For 17 films that contain boron, we calculated the density of states near the Fermi level and work function with WC, using GPAW, and collect the results in the following table. All structures were taken from an earlier relaxation with PBEsol.

```
crystal             crystal structure                     film  DOS within 0.2 eV of the Fermi level (states/eV per atom)  work function (eV)
FeB4(010)                        Pnnm                    5.3 Å                                                       0.49               5.941
Co2MoB4(001)                        –  12 Å, Co at the surface                                                       0.41               5.134
CoRuMoB4(001)                       –  12 Å, Ru at the surface                                                       0.34               5.119
Co3BP2(100)                         –    8 Å, B at the surface                                                       0.63               4.926
Ta10Ga2B3P5(11-20)                  –   8 Å, Ga at the surface                                                       0.63               4.849
FeB(001)                         Pnma                    7.9 Å                                                       0.68               4.826
Co2B(101)                           –    8 Å, B at the surface                                                       1.19               4.803
Ta10Al2B3P5(11-20)                  –   8 Å, Al at the surface                                                       0.62               4.736
Co10B3C2(101)                       –    8 Å, C at the surface                                                       1.17               4.618
B7Sb2As5(110)                       –  12 Å, Sb at the surface                                                       0.06               4.486
Ta2BP(11-20)                        –    8 Å, B at the surface                                                       0.56               4.477
HfB2(11-20)                         –   8 Å, Hf at the surface                                                       0.44               4.287
Ta10B3P5C2(11-20)                   –    8 Å, C at the surface                                                       0.53               4.267
B3SbP2(110)                         –  10 Å, Sb at the surface                                                       0.19               4.055
TaB(001)                         Cmcm                    7.9 Å                                                       0.25               3.709
FeCoB(010)                       Ima2                    5.0 Å                                                       0.90               3.454
Lu2Hf3B10(11-20)                    –   8 Å, Lu at the surface                                                       0.33               3.269
```

No clear trend links the density of states near the Fermi level to the work function in this table. The 6 crystals that contain cobalt have a mean density of states near the Fermi level of 0.77 states/eV per atom, compared with 0.43 states/eV per atom for the remaining crystals. Of all entries, Co2B(101) shows the highest density of states near the Fermi level, at 1.19 states/eV per atom, while B7Sb2As5(110) shows the lowest density of states near the Fermi level, at 0.06 states/eV per atom.